## Minimum direct gaps of crystals that contain zirconium

The table lists the minimum direct gaps of 10 crystals that contain zirconium, calculated with revPBE in GPAW. The structures were relaxed beforehand with r2SCAN, a different method. Mean atomic mass is fixed by the formula and is not a result of the calculations.

| crystal | structure | minimum direct gap (eV) | mean atomic mass (u) |
|---|---|---|---|
| ZrSi7C8 | P3m1 | 0.685 | 24 |
| ZrSiC2 | P3m1 | 1.135 | 36 |
| ZrTiO4 | P2_1 | 2.549 | 34 |
| CaZr2PbO6 | P4/mmm | 2.996 | 53 |
| ZrSnO4 | Pnc2 | 3.235 | 46 |
| KLaZr2O6 | Pmm2 | 3.503 | 46 |
| KScZr2O6 | Pmm2 | 3.513 | 36 |
| Ba3Zr2HfO9 | Cmmm | 3.538 | 61 |
| ZrHfO4 | P2_1 | 3.685 | 56 |
| KLuZr2O6 | Pmm2 | 4.129 | 49 |

- The largest minimum direct gap belongs to KLuZr2O6 at 4.129 eV, the smallest minimum direct gap to ZrSi7C8 at 0.685 eV.
- In most cases, a crystal with a higher mean atomic mass also has a larger minimum direct gap.
- One exception is CaZr2PbO6 compared with KScZr2O6: a higher mean atomic mass (53 u against 36 u), but a smaller minimum direct gap (2.996 eV against 3.513 eV).